**Crystals that contain rubidium: calculated band gap and density**

Using the unnamed code with r2SCAN, I obtained band gap and density for 11 crystals that contain rubidium. These are listed in the table. Unlike the other values, the mean atomic mass follows from the formula alone.

| crystal | band gap (eV) | mean atomic mass (u) | density (g/cm³) |
|---|---|---|---|
| Rb3H (P-3m1) | 0.0 | 64.35 | 1.914 |
| RbBr (zinc blende) | 4.7 | 82.69 | 2.370 |
| Rb3Ag (Cu3Au type) | 0.0 | 91.07 | 2.722 |
| Rb2BrCl (R-3m) | 5.0 | 71.57 | 3.071 |
| RbSrBr3 (cubic perovskite) | 4.6 | 82.56 | 3.260 |
| Rb2ClF (R-3m) | 5.5 | 56.35 | 3.284 |
| RbCl (CsCl type) | 5.8 | 60.46 | 3.302 |
| RbMgSbO3 (R3m) | 3.6 | 46.59 | 3.489 |
| Rb2KAsF6 (Fm-3m) | 5.0 | 39.89 | 3.535 |
| Rb2NaCrF6 (Fm-3m) | 3.6 | 35.99 | 4.041 |
| RbFe2 (fluorite) | 0.0 | 65.72 | 6.250 |

Within this set, the mean atomic mass does not follow the band gap in any recognizable manner. I separated the 3 crystals that contain chlorine from the rest. Their mean band gap is 5.4 eV, that of the rest 2.7 eV.

Whether every crystal listed here can actually be made is not settled by calculations of this kind. Some are known only on paper.